**Minimum direct gap, effective electron mass and mean nearest-neighbour distance of crystals of space group C2/c**

For 6 crystals of space group C2/c, the minimum direct gap, effective electron mass and mean nearest-neighbour distance were calculated with LDA in SIESTA, and the results are collected below. The column with the mean atomic mass comes from the formula of each crystal, not from the calculations.

| crystal | mean atomic mass (u) | minimum direct gap (eV) | electron mass (mₑ) | mean nearest-neighbour distance (Å) |
|---|---|---|---|---|
| LiMgBO3 | 15.0 | 4.90 | 0.537 | 1.60 |
| SnF4 | 38.9 | 2.29 | 0.397 | 2.05 |
| MgGeO3 | 29.0 | 2.67 | 0.351 | 1.81 |
| NaMgBO3 | 17.7 | 3.92 | 0.462 | 1.67 |
| Ca2In2O5 | 43.3 | 1.04 | 0.210 | 2.13 |
| Nb2O5 | 38.0 | 2.63 | 1.225 | 1.87 |

- Of the crystals in the table, LiMgBO3 has the largest minimum direct gap, at 4.90 eV, while Ca2In2O5 has the smallest, at 1.04 eV.
- Ranking the crystals by minimum direct gap turns their ranking by mean nearest-neighbour distance exactly upside down.
- The mean minimum direct gap is 3.83 eV for the 3 crystals that contain magnesium and 1.99 eV for those that do not.